### Calculated effective electron mass and mean nearest-neighbour distance for crystals of space group R-3m that contain oxygen

We calculated the effective electron mass and mean nearest-neighbour distance of 10 crystals of space group R-3m that contain oxygen with r2SCAN, using VASP 6.6.1, and the results are collected in the table.

```
crystal,electron mass (mₑ),mean nearest-neighbour distance (Å)
SrGe2PbO6,0.167,2.07
Ca2HgB2O6,0.365,1.67
BaSrHfSnO6,0.396,2.22
MgGeO2,0.520,2.19
SnCO4,0.526,1.50
SnSiO4,0.575,1.68
K2SrC2O6,0.686,1.69
KYO2,0.688,2.43
NaRhO2,0.899,2.14
TiGeO4,3.388,1.75
```

If we set the mean nearest-neighbour distance against the effective electron mass, no clear pattern emerges for these crystals. The largest mean nearest-neighbour distance in the table belongs to KYO2, at 2.43 Å, and the smallest to SnCO4, at 1.50 Å. Calculations of this kind do not show whether all of these crystals can be made, and some of them exist only on paper.